### Calculated lattice parameter a, density and Young's modulus for crystals with the bcc structure

I calculated the lattice parameter a, density and Young's modulus of 6 crystals with the bcc structure with optB86b-vdW, using VASP, and collected the results in the following table.

| crystal | a (Å) | density (g/cm³) | Young's modulus (GPa) |
|---|---|---|---|
| W | 3.163 | 19.297 | 392 |
| Mo | 3.146 | 10.239 | 316 |
| Ta | 3.298 | 16.754 | 186 |
| Mn | 2.769 | 8.593 | 173 |
| Nb | 3.304 | 8.558 | 83 |
| Na | 4.179 | 1.046 | 7 |

When the crystals were compared, those with a higher Young's modulus mostly also had a higher density. The trend was broken by Mo and Ta: although the Young's modulus of Mo (316 GPa) was higher than that of Ta (186 GPa), its density (10.239 g/cm³) was lower than that of Ta (16.754 g/cm³). The highest Young's modulus in the table was found for W, at 392 GPa, while the lowest Young's modulus was that of Na, at 7 GPa.